The outward shift of the neighbours, defect formation energy and maximum shift of a host atom of 9 oxygen vacancies were calculated with MACE-MPA-0 in MACE 0.3.16, and the results are collected in the following table.

<table>
<tr><th>crystal</th><th>crystal structure</th><th>defect</th><th>mean outward shift of neighbours (Å)</th><th>defect formation energy (eV)</th><th>max. shift of a host atom (Å)</th></tr>
<tr><td>KLi4NbO5</td><td>P-1</td><td>O vacancy (site 4 of 5), cell of 43 atoms</td><td>0.4</td><td>5.471</td><td>0.55</td></tr>
<tr><td>BaZrO3</td><td>cubic perovskite</td><td>O vacancy, cell of 39 atoms</td><td>0.1</td><td>5.833</td><td>0.09</td></tr>
<tr><td>MgZn3O4</td><td>Pmm2</td><td>O vacancy (next to 2 Mg and 2 Zn), cell of 31 atoms</td><td>-0.2</td><td>5.319</td><td>0.31</td></tr>
<tr><td>BaSr4O5</td><td>Immm</td><td>O vacancy (site 2 of 3), cell of 29 atoms</td><td>0.1</td><td>5.656</td><td>0.18</td></tr>
<tr><td>Ba2TiTaO6</td><td>P4/mmm</td><td>O vacancy (next to 2 Ta), cell of 29 atoms</td><td>-0.1</td><td>6.726</td><td>0.07</td></tr>
<tr><td>TiO2</td><td>C222_1</td><td>O vacancy (site 1 of 3), cell of 35 atoms</td><td>0.2</td><td>5.579</td><td>0.38</td></tr>
<tr><td>Mg4SiGeO8</td><td>P3m1</td><td>O vacancy (site 2 of 4), cell of 27 atoms</td><td>-0.1</td><td>6.351</td><td>0.24</td></tr>
<tr><td>Ag5SnPbO6</td><td>P312</td><td>O vacancy, cell of 25 atoms</td><td>-0.1</td><td>1.897</td><td>0.35</td></tr>
<tr><td>Sr3AlO</td><td>Pm-3m</td><td>O vacancy, cell of 39 atoms</td><td>0.1</td><td>6.232</td><td>0.11</td></tr>
</table>

Maximum shift of a host atom and defect formation energy are negatively correlated in this set: crystals whose maximum shift of a host atom is larger mostly have a lower defect formation energy. The O vacancy in KLi4NbO5 and the O vacancy in Ag5SnPbO6 run counter to this tendency. With 0.55 Å, the O vacancy in KLi4NbO5 has a larger maximum shift of a host atom than the O vacancy in Ag5SnPbO6 with 0.35 Å, but a higher defect formation energy: 5.471 eV compared with 1.897 eV.

The tendency is also not followed by the O vacancy in TiO2 relative to the O vacancy in MgZn3O4. The maximum shift of a host atom is larger for the O vacancy in TiO2 (0.38 Å) than for the O vacancy in MgZn3O4 (0.31 Å), whereas the defect formation energy is higher for the O vacancy in TiO2 (5.579 eV) than for the O vacancy in MgZn3O4 (5.319 eV). Among these crystals, the O vacancy in Ba2TiTaO6 has the highest defect formation energy (6.726 eV) and the O vacancy in Ag5SnPbO6 the lowest defect formation energy (1.897 eV).

All defects considered are neutral. Their energies are given for exchange of atoms with the pure elements.